**Comparing crystals that contain iridium by density of states near the Fermi level and mean nearest-neighbour distance**

The table below lists the density of states near the Fermi level and mean nearest-neighbour distance of 18 crystals that contain iridium. All values were calculated with PBE in ABINIT 10.8.3.

```
crystal	structure	DOS within 0.2 eV of the Fermi level (states/eV per atom)	mean nearest-neighbour distance (Å)
IrO2	rutile	0.51	1.973
IrS2	rutile	0.97	2.341
NiIrSi	half-Heusler	0.88	2.404
IrSi	Pnma	0.44	2.420
Pt3IrSi4	Pm	0.25	2.426
IrSe2	rutile	1.14	2.479
Al2Ir	P4/mmm	0.32	2.564
LaIr2Si2	I4/mmm	0.38	2.586
NiIrRu2	P-6m2	1.13	2.604
TaCu2Ir	P4/mmm	0.95	2.649
PtIrRuW	Pmm2	0.88	2.720
IrMo3	Pmm2	1.06	2.728
AgIr	WC type	1.19	2.749
TaRh2Ir	P4/mmm	0.48	2.752
PtIrWMo	Pmm2	0.52	2.753
TaPtIrW	Pmm2	0.69	2.774
NbPtIrW	Pmm2	0.70	2.776
Ag2AuIr	Pmm2	0.75	2.818
```

Looking at the mean nearest-neighbour distance column, Ag2AuIr comes out on top with 2.818 Å and IrO2 at the bottom with 1.973 Å. For these crystals, the mean nearest-neighbour distance does not follow the density of states near the Fermi level in any clear way. The series IrO2 1.973 Å, IrS2 2.341 Å, IrSe2 2.479 Å differs only in one element, taken further down the same group each time. Along it, the mean nearest-neighbour distance increases at every step.